Here we give the Fermi velocity and density for 8 crystals that contain silver. These are calculated values, obtained with PBE in VASP 6.6.1.

```json
[
  {"crystal": "AlAgPtRu (F-43m)", "mean Fermi velocity (×10⁵ m/s)": 3.3, "density (g/cm³)": 11.8},
  {"crystal": "InAgSb2 (C2/m)", "mean Fermi velocity (×10⁵ m/s)": 9.4, "density (g/cm³)": 7.5},
  {"crystal": "FeAg (R-3m)", "mean Fermi velocity (×10⁵ m/s)": 3.8, "density (g/cm³)": 9.0},
  {"crystal": "Cu2AgSn (P-6m2)", "mean Fermi velocity (×10⁵ m/s)": 8.7, "density (g/cm³)": 8.0},
  {"crystal": "Ag2Bi (P6/mmm)", "mean Fermi velocity (×10⁵ m/s)": 8.5, "density (g/cm³)": 10.3},
  {"crystal": "NiAg2Pt (P3m1)", "mean Fermi velocity (×10⁵ m/s)": 3.1, "density (g/cm³)": 12.5},
  {"crystal": "Ag3Pt (P2/m)", "mean Fermi velocity (×10⁵ m/s)": 8.0, "density (g/cm³)": 12.5},
  {"crystal": "AgRu3 (P4/mmm)", "mean Fermi velocity (×10⁵ m/s)": 3.5, "density (g/cm³)": 11.6}
]
```

- At the two ends of the Fermi velocity range stand InAgSb2, at the top with 9.4 ×10⁵ m/s, and NiAg2Pt, at the bottom with 3.1 ×10⁵ m/s.
- In this set, a higher Fermi velocity generally comes with a lower density, although the relation is not strict.
- Ag3Pt goes against the trend when set beside AgRu3. Its Fermi velocity is higher, 8.0 ×10⁵ m/s against 3.5 ×10⁵ m/s, while its density is higher, 12.5 g/cm³ against 11.6 g/cm³.